The table lists the band gap and effective hole mass of 9 crystals that contain zinc. All values were calculated with WC in Quantum ESPRESSO. These calculations start from structures relaxed with PBEsol.

```
crystal           band gap (eV)  hole mass (mₑ)
Mg2ZnCdO4 (Pm)              1.4             1.0
Mg2ZnCdS4 (Pm)              2.2             0.6
MgZn5S6 (P3m1)              2.1             0.5
MgZnSe2 (R3m)               1.5             0.3
MgZnTe2 (P-4m2)             1.5             0.3
Zn4TeSe2S (Pm)              0.7             0.3
MgZn5Te6 (P3m1)             1.2             0.2
ZnCd2SeS2 (P3m1)            0.5             0.2
CaZn2As2 (P-3m1)            0.4             0.1
```

The band gap is largest for Mg2ZnCdS4, with 2.2 eV. It is smallest for CaZn2As2, with 0.4 eV. The table shows a link between the two properties. A larger effective hole mass mostly comes with a larger band gap. The tendency fails for Mg2ZnCdO4 and MgZn5S6. Of the two, Mg2ZnCdO4 has the larger effective hole mass, with 1.0 mₑ against 0.5 mₑ. But the band gap of Mg2ZnCdO4 is smaller: 1.4 eV against 2.1 eV. If only the 6 crystals that contain magnesium are counted, the mean band gap is 1.6 eV. The other crystals give a mean of 0.5 eV. The band gaps here come from WC. Such values are usually smaller than measured ones.